For 6 sheets that contain sulfur, energy above the bulk, layer spacing, ionisation energy and electron affinity were computed. The method was vdW-DF-cx, and the program was SIESTA. The table shows the results.

\begin{tabular}{lrrrrr}
\hline
crystal & form & energy above the bulk (J/m²) & layer spacing (Å) & ionisation energy (eV) & electron affinity (eV) \\
\hline
HfSnS4 & 2 layers & 0.385 & 5.8026 & 6.4 & 6.330 \\
HfS2 & 4 layers & 0.369 & 5.7874 & 6.4 & 5.351 \\
PtSnS4 & 2 layers & 0.386 & 5.3286 & 6.1 & 4.967 \\
Sc2Ge2S5 & 2 layers & 0.357 & 15.1631 & 5.9 & 4.922 \\
WMoS4 & 2 layers & 0.458 & 6.1100 & 5.3 & 4.092 \\
Ge2SeS & 2 layers & 0.554 & 5.2409 & 4.7 & 3.664 \\
\hline
\end{tabular}

Crystals with a higher ionisation energy mostly have a larger electron affinity as well.